For each of 10 crystals of three elements, the table lists the band gap and elastic constant C33. These are computed values, obtained with PBE as implemented in the unnamed plane-wave code.

| crystal | structure | band gap (eV) | C33 (GPa) |
|---|---|---|---|
| In4SbAs3 | P3m1 | 0.00 | 90 |
| YScSi | I4/mmm | 0.00 | 179 |
| Sn2SeS | R-3m | 0.00 | 76 |
| Si3Ge3Sn2 | P3m1 | 0.00 | 138 |
| Y2GaN3 | P3m1 | 0.57 | 130 |
| Sn4Se3S5 | R3m | 0.65 | 72 |
| CsS2O6 | R-3m | 0.78 | 232 |
| TiSi5C6 | P3m1 | 0.98 | 469 |
| TiNiO3 | R-3 | 1.05 | 252 |
| Sc3InO6 | R-3 | 3.83 | 235 |

Crystals with a larger band gap mostly have a higher elastic constant C33 as well. One exception is Sn4Se3S5. Its band gap is larger than that of YScSi (0.65 eV against 0.00 eV), and still its elastic constant C33, at 72 GPa, is lower than that of YScSi, at 179 GPa. If we separate the 3 crystals that contain tin from the rest, their mean elastic constant C33 is 95 GPa, against 227 GPa for the rest.